### Table of bulk modulus, elastic constant C13 and elastic constant C44 for crystals of space group P4mm

For 8 crystals of space group P4mm, bulk modulus, elastic constant C13 and elastic constant C44 were computed using EAM in LAMMPS, and the results are collected below.

```json
[
  {"crystal": "Fe2Co3Ni3", "bulk modulus (GPa)": 159.8, "C13 (GPa)": 143.03, "C44 (GPa)": 107.3},
  {"crystal": "Fe2Co2Ni3Pt", "bulk modulus (GPa)": 171.3, "C13 (GPa)": 154.58, "C44 (GPa)": 101.7},
  {"crystal": "Fe2Co3Pt3", "bulk modulus (GPa)": 194.7, "C13 (GPa)": 185.70, "C44 (GPa)": 99.2},
  {"crystal": "FeCo2Pd", "bulk modulus (GPa)": 172.7, "C13 (GPa)": 163.06, "C44 (GPa)": 98.5},
  {"crystal": "Fe2Co3Pd3", "bulk modulus (GPa)": 180.6, "C13 (GPa)": 168.76, "C44 (GPa)": 95.4},
  {"crystal": "FeNi3Pt4", "bulk modulus (GPa)": 214.5, "C13 (GPa)": 195.62, "C44 (GPa)": 93.0},
  {"crystal": "Co2CuAg", "bulk modulus (GPa)": 134.9, "C13 (GPa)": 122.87, "C44 (GPa)": 67.4},
  {"crystal": "Ni3Au5", "bulk modulus (GPa)": 149.7, "C13 (GPa)": 143.40, "C44 (GPa)": 58.3}
]
```

Of all entries, FeNi3Pt4 has the highest elastic constant C13 (195.62 GPa) and Co2CuAg the lowest (122.87 GPa). Crystals with a higher bulk modulus mostly have a higher elastic constant C13 as well, though not in every case. Not every pair fits. Fe2Co3Ni3 has 159.8 GPa for the bulk modulus and Ni3Au5 has 149.7 GPa, but the elastic constant C13 of Fe2Co3Ni3 (143.03 GPa) is lower than that of Ni3Au5 (143.40 GPa). The elastic constant C13 climbs steadily down the group in Fe2Co3Ni3 143.03 GPa, Fe2Co3Pd3 168.76 GPa, Fe2Co3Pt3 185.70 GPa. Mean elastic constant C13: 178.63 GPa for the 3 crystals that contain platinum, 148.22 GPa for all others.